### Results for films that contain silicon: band gap and ionisation energy

We calculated band gap and ionisation energy for 9 films that contain silicon. The method was RPBE and the program was VASP. The results are collected in the table below. The atomic positions and cell shapes had already been relaxed with PBE. The present calculations start from those structures.

| crystal | crystal structure | film | band gap (eV) | ionisation energy (eV) |
|---|---|---|---|---|
| SiGe2Pb(11-20) | R3m | 4.2 Å | 0.4 | 4.63 |
| SiGe(110) | zinc blende | 6.0 Å, H-capped | 1.6 | 4.71 |
| SiGe5(11-20) | P3m1 | 8.1 Å, H-capped | 1.1 | 4.47 |
| Si3Ge(010) | P2_1/m | 3.9 Å, H-capped | 2.9 | 5.53 |
| TiSiO4(110) | I4_1md | 4.4 Å | 3.3 | 7.91 |
| Si3N4(0001) | P6_3/m | 4.4 Å | 1.3 | 5.72 |
| BeSiN2(110) | I-42d | 10.1 Å | 2.4 | 5.98 |
| SiO2(110) | rutile | 12.0 Å | 3.8 | 7.85 |
| Si3GeSn2(100) | Imm2 | 8.3 Å, H-capped | 0.8 | 4.43 |

TiSiO4(110) has the highest ionisation energy in the table, 7.91 eV. At the other end, Si3GeSn2(100) has the lowest ionisation energy, 4.43 eV. Most crystals with a larger band gap also have a higher ionisation energy. This is a tendency, not a strict rule. Not every pair fits. Compare SiGe(110) (band gap 1.6 eV, ionisation energy 4.71 eV) with Si3N4(0001) (band gap 1.3 eV, ionisation energy 5.72 eV). The band gap is larger for SiGe(110), and yet the ionisation energy is lower. For the ionisation energy, a mean of 4.75 eV holds for the 5 crystals that contain germanium, and a mean of 6.87 eV for the others.